Computed values for crystals that contain germanium: density and volume per atom

The table lists the density and volume per atom of 7 crystals that contain germanium. The values were calculated with PET-MAD-S 1.6+D3(BJ) in UPET 0.3.1. The mean atomic mass depends only on the formula. The calculations do not affect it.

```
crystal           density (g/cm³)  mean atomic mass (u)  volume per atom (Å³)
GeSn3Se8 (C2/m)              5.81                 88.38                 25.27
Cd2SiGeAs4 (I-4)             5.36                 78.15                 24.21
GeSn2Se4S2 (Cm)              5.34                 76.67                 23.85
GePbC2 (P3m1)                8.39                 75.96                 15.03
Hf3GeO8 (C2/m)               8.77                 61.34                 11.61
SiGe5N8 (Pm)                 5.02                 35.95                 11.88
HfSi4GeN8 (Pm)               4.86                 33.97                 11.60
```

The volume per atom and the mean atomic mass tend to rise together. A larger volume per atom usually goes with a higher mean atomic mass. Compare SiGe5N8 and Hf3GeO8. The volume per atom is 11.88 Å³ for SiGe5N8 and 11.61 Å³ for Hf3GeO8. The mean atomic mass is 35.95 u for SiGe5N8 and 61.34 u for Hf3GeO8. So SiGe5N8 has the larger volume per atom but the lower mean atomic mass. A similar volume per atom does not mean a similar mean atomic mass. Hf3GeO8 and HfSi4GeN8 have a volume per atom of 11.61 Å³ and 11.60 Å³, but a mean atomic mass of 61.34 u and 33.97 u.